SevenNet 0.13.0 calculations at the SevenNet-l3i5+D3(BJ) level were carried out for 6 crystals of space group Amm2 that contain arsenic, and the resulting lattice parameter c and lattice parameter b are tabulated below.

| crystal | c (Å) | b (Å) |
|---|---|---|
| Ca8BiAs3O2 | 15.7123 | 6.4359 |
| Al2Ga2AsP3 | 10.9723 | 7.7727 |
| Ga4SbAs2P | 11.4431 | 8.0913 |
| In4SbAs2P | 12.3530 | 8.7379 |
| Al3InAs4 | 11.5687 | 8.1866 |
| Al4SbAs2P | 11.5083 | 8.1452 |

The largest lattice parameter b in the table is found for In4SbAs2P (8.7379 Å), the smallest for Ca8BiAs3O2 (6.4359 Å). The values in the table give no indication of a clear link between the lattice parameter c and the lattice parameter b. No monotonic change of the lattice parameter b is observed down the group in the series Al4SbAs2P 8.1452 Å, Ga4SbAs2P 8.0913 Å, In4SbAs2P 8.7379 Å, in which only one element is changed. When the 3 crystals that contain antimony are taken separately, their mean lattice parameter b is 8.3248 Å, against 7.4651 Å for all others.